## Calculated values: mean nearest-neighbour distance, formation energy, shear modulus and maximum zone-centre phonon frequency without LO shift of crystals that contain carbon

The table lists the mean nearest-neighbour distance, formation energy, shear modulus and maximum zone-centre phonon frequency without LO shift of 8 crystals that contain carbon, calculated with MACE-MPA-0 in MACE.

\begin{tabular}{lrrrrr}
\hline
crystal & structure & mean nearest-neighbour distance (Å) & formation energy (eV/atom) & shear modulus (GPa) & max. phonon at Γ, no LO shift (cm⁻¹) \\
\hline
Pd5PtC2 & C2 & 2.073 & 0.2499 & 33.3 & 446.63 \\
HfSi3Ge2C2 & Cm & 2.059 & 0.0415 & 42.7 & 696.65 \\
Hf2NbMoC4 & Cmm2 & 2.253 & -0.1919 & 56.2 & 519.78 \\
Nb3Si4Ge2C5 & Cm & 1.977 & 0.0451 & 69.2 & 687.33 \\
Hf2CO & R-3m & 2.266 & -1.8837 & 110.1 & 453.52 \\
ZrHfAl4C5 & R3m & 2.093 & -0.4401 & 111.8 & 697.83 \\
V2W2CN3 & Pmm2 & 2.126 & -0.4271 & 160.5 & 582.00 \\
Ti3NbCN3 & R3m & 2.131 & -1.4221 & 161.1 & 619.02 \\
\hline
\end{tabular}

- The shear modulus ranges from 33.3 GPa for Pd5PtC2 to 161.1 GPa for Ti3NbCN3.
- On the whole, the shear modulus falls as the formation energy rises, though the trend admits exceptions.
- One departure from the trend concerns V2W2CN3 and Hf2CO. The formation energy is -0.4271 eV/atom for V2W2CN3 and -1.8837 eV/atom for Hf2CO, while the shear modulus is 160.5 GPa and 110.1 GPa respectively, so the shear modulus of V2W2CN3 is higher.